Computed mean nearest-neighbour distance, density and formation energy for crystals that contain silicon

Using SevenNet 0.13.0 with SevenNet-l3i5+D3(BJ), the mean nearest-neighbour distance, density and formation energy were calculated for 9 crystals that contain silicon, and the results are collected below. Unlike the other columns, the mean atomic mass is determined by the formula alone.

```
crystal	structure	mean nearest-neighbour distance (Å)	density (g/cm³)	formation energy (eV/atom)	mean atomic mass (u)
SiO2	Pna2_1	1.624	2.3	-2.809	20.03
HfSiO4	P-4m2	1.884	7.4	-2.716	45.10
SnSiO4	P-6m2	1.692	2.6	-1.972	35.13
MgSiO3	Ibam	1.690	2.4	-2.801	20.08
SiGeO4	Pmn2_1	1.821	5.2	-2.201	27.45
Co2SiGe	P2_1	2.327	8.0	-0.530	54.65
ZrSiC2	P6_3mc	1.980	4.4	0.084	35.83
SiGeO4	P2	1.665	3.5	-2.227	27.45
Si2GeSnO8	P2/m	1.821	5.6	-2.150	31.29
```

The table shows a tendency for formation energy and mean nearest-neighbour distance to increase together: where the formation energy is higher, the mean nearest-neighbour distance is mostly larger. The tendency does not hold for SnSiO4 compared with HfSiO4. Although the formation energy of SnSiO4 is higher, -1.972 eV/atom as opposed to -2.716 eV/atom, its mean nearest-neighbour distance of 1.692 Å is smaller than the 1.884 Å of HfSiO4.